**Mean nearest-neighbour distance and formation energy for a set of crystals that contain scandium**

The table below lists the mean nearest-neighbour distance and formation energy of 8 crystals that contain scandium, calculated with r2SCAN in the unnamed code.

| crystal | mean nearest-neighbour distance (Å) | formation energy (eV/atom) |
|---|---|---|
| Sc2AlBiO6 (P-6m2) | 2.0351 | -2.75 |
| Sc2BiSbS4 (C2) | 2.5924 | -1.40 |
| LuSc4N5 (I4/m) | 2.2346 | -2.16 |
| ScZnPd (Cmcm) | 2.6820 | -0.75 |
| Sc2Nb2AgAu (Cm) | 2.9479 | -0.12 |
| ScNbPb2O6 (P4/mmm) | 2.1430 | -2.48 |
| La3ScO (Pm-3m) | 2.7756 | -1.23 |
| Sc2SnTe (I-42d) | 2.8318 | -0.53 |

The highest formation energy in the table is found for Sc2Nb2AgAu (-0.12 eV/atom), and the lowest formation energy for Sc2AlBiO6 (-2.75 eV/atom). Where a crystal has a larger mean nearest-neighbour distance than another, its formation energy is in most cases higher as well. Exceptions exist, such as La3ScO compared with ScZnPd. The mean nearest-neighbour distance of La3ScO (2.7756 Å) is larger than that of ScZnPd (2.6820 Å), but its formation energy (-1.23 eV/atom) is lower than -0.75 eV/atom. When only the 3 crystals that contain oxygen are considered, the mean formation energy is -2.15 eV/atom. The rest average -0.99 eV/atom.